# Calculated values of elastic constant C12, elastic constant C11 and volume per atom for crystals of three elements

In the following table you will find 13 crystals of three elements together with their elastic constant C12, elastic constant C11 and volume per atom. All of these numbers were calculated with PET-OMAD-S in UPET 0.3.1.

| crystal | structure | C12 (GPa) | C11 (GPa) | volume per atom (Å³) |
|---|---|---|---|---|
| Ti3InN4 | Pm-3m | 143.21 | 462 | 10.196 |
| HfTa5C6 | P-3m1 | 165.41 | 503 | 11.123 |
| GaAgC | half-Heusler | 101.24 | 180 | 13.530 |
| LiBS2 | I-42d | 32.56 | 139 | 14.483 |
| ScInNi2 | Heusler | 109.13 | 166 | 14.781 |
| Pt2NCl | P-4m2 | 74.85 | 195 | 14.993 |
| Ta3AlC | Pm-3m | 145.54 | 343 | 15.229 |
| Ta2ZnMo | Heusler | 196.20 | 196 | 16.090 |
| LaRu2P2 | I4/mmm | 114.56 | 287 | 17.068 |
| Zn2PI | P-6m2 | 100.09 | 51 | 20.500 |
| AgAu2Sn | P-6m2 | 88.37 | 85 | 21.137 |
| ZnIn2Se4 | I-4 | 27.44 | 46 | 26.452 |
| AlTlSb2 | P-4m2 | 21.63 | 77 | 32.588 |

As a tendency, the volume per atom falls as the elastic constant C11 rises in this table. Compare LaRu2P2 with LiBS2. Although LaRu2P2 has the higher elastic constant C11, 287 GPa against 139 GPa, its volume per atom of 17.068 Å³ is larger than that of LiBS2, 14.483 Å³. The same kind of exception occurs with Ta3AlC and GaAgC. Although Ta3AlC has a higher elastic constant C11 (343 GPa, versus 180 GPa for GaAgC), its volume per atom is larger, namely 15.229 Å³ versus 13.530 Å³. The volume per atom ranges from 10.196 Å³ for Ti3InN4 to 32.588 Å³ for AlTlSb2.